Each row gives the calculated formation energy and Debye temperature for one of 9 crystals of space group C2/m. The calculations used SevenNet-0+D3(BJ), run in SevenNet 0.13.0.

| crystal | formation energy (eV/atom) | elastic Debye temperature (K) |
|---|---|---|
| ScAlO3 | -3.3704 | 659.62 |
| ScGaO3 | -2.8125 | 527.71 |
| BaSi2O5 | -2.7863 | 563.29 |
| ScInO3 | -2.6011 | 367.11 |
| HfSiSn2O8 | -2.4200 | 553.60 |
| ScAlCu2O4 | -2.2357 | 498.66 |
| Sr2ZnTeO6 | -2.1473 | 350.63 |
| HfSnPb2O6 | -2.1182 | 370.29 |
| Zn2GeSnO6 | -1.6178 | 473.91 |

Crystals with a higher Debye temperature tend to have a lower formation energy. ScAlCu2O4 and ScInO3 depart from this. ScAlCu2O4 has the higher Debye temperature (498.66 K against 367.11 K), yet its formation energy is higher (-2.2357 eV/atom against -2.6011 eV/atom).

Zn2GeSnO6 shows the highest formation energy of the set, -1.6178 eV/atom, and ScAlO3 the lowest, -3.3704 eV/atom. Averaged over the 3 crystals that contain tin, the formation energy is -2.0520 eV/atom. The remaining crystals average -2.6589 eV/atom. The series ScAlO3 -3.3704 eV/atom, ScGaO3 -2.8125 eV/atom, ScInO3 -2.6011 eV/atom shows a steady rise in formation energy down the group.